The following table contains the volume per atom, band gap, shear modulus and Poisson's ratio of 13 crystals of three elements. None of the values are measured. They were obtained from calculations with r2SCAN+rVV10 in VASP.

```
crystal  structure  volume per atom (Å³)  band gap (eV)  shear modulus (GPa)  Poisson's ratio
BPO4           I-4                 10.30           8.26                 66.3           0.1261
BAsO4          I-4                 11.24           5.32                 45.3           0.1962
TiMoN2        Imm2                  9.76           0.00                252.1           0.2041
Ge2SeS      Pmc2_1                 22.30           1.23                 22.2           0.2098
LuHS        P4/nmm                 14.25           0.66                 67.1           0.2290
Al3As2P      I-4m2                 21.92           1.74                 46.8           0.2621
NiAs2O6      P-31m                  9.63           2.62                101.8           0.2688
SnPbO2      P4/nmm                 18.64           0.61                 21.0           0.2730
GaInN2        R-3m                 10.96           1.07                112.2           0.2752
NiSb2O6      P-31m                 11.25           1.87                 76.5           0.2921
Al5BN6       P-62m                 11.74           2.79                 52.2           0.2947
Hf3NbO8      Pm-3m                 10.49           0.00                121.4           0.3131
AlRu2Mo    Heusler                 14.00           0.00                 99.7           0.3347
```

A larger volume per atom usually goes together with a lower shear modulus in this table. Not every pair follows this rule. With 14.25 Å³ against 11.24 Å³, LuHS has a larger volume per atom than BAsO4, but its shear modulus is higher: 67.1 GPa compared with 45.3 GPa.